Scope: 13 crystals that contain oxygen. Quantities: minimum direct gaps. Method: PBE+rVV10L, run in VASP. Structures: relaxed in advance with r2SCAN, not with the method used for these values. Mean atomic mass is derived from the formula, not from the calculations.

```
crystal,structure,mean atomic mass (u),minimum direct gap (eV)
Ta2O5,Cmmm,63,2.834
Na3VO4,I-42m,23,4.056
MgZnO2,R-3m,30,2.248
TiCd2SnO6,R3,49,2.343
Zr3HfO8,P4/mmm,48,3.385
Sr2HfGeO6,Fm-3m,52,4.571
Sr2HfSnO6,Fm-3m,57,4.022
LaYO3,P-3m1,55,3.664
VAg3O4,I-42m,55,0.717
Mg5ZnO6,P-6m2,24,2.851
Mg3AlGaO6,R3m,24,3.124
CuRhO2,R-3m,50,0.991
ZnGeO2,R-3m,43,0.616
```

The data give no clear link between the minimum direct gap and the mean atomic mass. Of all entries, Sr2HfGeO6 has the largest minimum direct gap (4.571 eV). The smallest belongs to ZnGeO2 (0.616 eV). With a minimum direct gap of 4.056 eV for Na3VO4 and 4.022 eV for Sr2HfSnO6, the two are almost equal in minimum direct gap. Their mean atomic mass, at 23 u and 57 u, is not. The 3 crystals that contain hafnium have a mean minimum direct gap of 3.993 eV. The others average 2.344 eV.